Minimum direct gap and mean nearest-neighbour distance of crystals that contain aluminium

The following table contains calculated values: the minimum direct gap and mean nearest-neighbour distance of 13 crystals that contain aluminium, obtained with r2SCAN in the unnamed code. Some of these crystals exist only on paper, and calculations of this kind do not show whether all of them can be made.

| crystal | structure | minimum direct gap (eV) | mean nearest-neighbour distance (Å) |
|---|---|---|---|
| NbAlO4 | P-4m2 | 2.619 | 1.8961 |
| YAlO3 | R-3c | 5.720 | 1.9590 |
| AlGaIn2O6 | P-6m2 | 2.825 | 1.9595 |
| HfAl2SnO6 | P4/mmm | 2.550 | 1.9774 |
| ScAlGaBiO6 | R3 | 3.596 | 1.9782 |
| SrAl2SnO6 | I-42m | 1.495 | 1.9796 |
| AlIn2N3 | P6_3mc | 0.846 | 2.0173 |
| Sc3AlN4 | Cmmm | 0.666 | 2.1748 |
| AlGa2InP4 | Amm2 | 1.728 | 2.3865 |
| Al2Ga2SbP3 | Amm2 | 0.553 | 2.4044 |
| Al3Ga2As5 | I-4m2 | 1.620 | 2.4559 |
| NaMgAlSe3 | C2/c | 1.925 | 2.4648 |
| AlGa2InSb4 | R3m | 0.234 | 2.6786 |

As the mean nearest-neighbour distance increases, the minimum direct gap mostly decreases. Not every pair follows this pattern. For NaMgAlSe3 the mean nearest-neighbour distance is 2.4648 Å and for AlIn2N3 it is 2.0173 Å, so NaMgAlSe3 has the larger mean nearest-neighbour distance, yet the minimum direct gap of NaMgAlSe3, 1.925 eV, is larger than the 0.846 eV of AlIn2N3. The mean nearest-neighbour distance is largest for AlGa2InSb4, at 2.6786 Å, and smallest for NbAlO4, at 1.8961 Å.